Calculated with PBEsol in PySCF: minimum direct gaps for 11 crystals that contain caesium. Geometries come from an earlier relaxation with PBE. The mean atomic mass column comes from the formula, not from the calculations.

| crystal | structure | minimum direct gap (eV) | mean atomic mass (u) |
|---|---|---|---|
| CsPbF3 | cubic perovskite | 2.742 | 79.42 |
| Cs2ZrCl6 | Fm-3m | 3.637 | 63.30 |
| Cs2Sn2Br3Cl3 | P4mm | 0.661 | 84.93 |
| CsRbBr8 | Pc | 1.975 | 85.76 |
| CsPbCl3 | cubic perovskite | 1.955 | 89.29 |
| Cs2HfCl6 | Fm-3m | 4.184 | 73.00 |
| CsGeI2Br | Pmmm | 1.843 | 107.85 |
| CsBr | CsCl type | 4.130 | 106.41 |
| CsPbBr3 | cubic perovskite | 1.771 | 115.96 |
| CsNbO3 | Amm2 | 4.185 | 54.76 |
| CsPbI3 | cubic perovskite | 1.323 | 144.16 |

Mean atomic mass tends to be lower where minimum direct gap is larger. One exception: the minimum direct gap of CsGeI2Br is larger than that of Cs2Sn2Br3Cl3, 1.843 eV against 0.661 eV, yet its mean atomic mass, 107.85 u, is higher than 84.93 u. Minimum direct gap is almost the same for CsBr and CsNbO3, 4.130 eV and 4.185 eV, while mean atomic mass differs clearly: 106.41 u against 54.76 u. CsPbF3 2.742 eV, CsPbCl3 1.955 eV, CsPbBr3 1.771 eV, CsPbI3 1.323 eV: going down the group, minimum direct gap decreases each time. Minimum direct gap spans from 0.661 eV for Cs2Sn2Br3Cl3 to 4.185 eV for CsNbO3.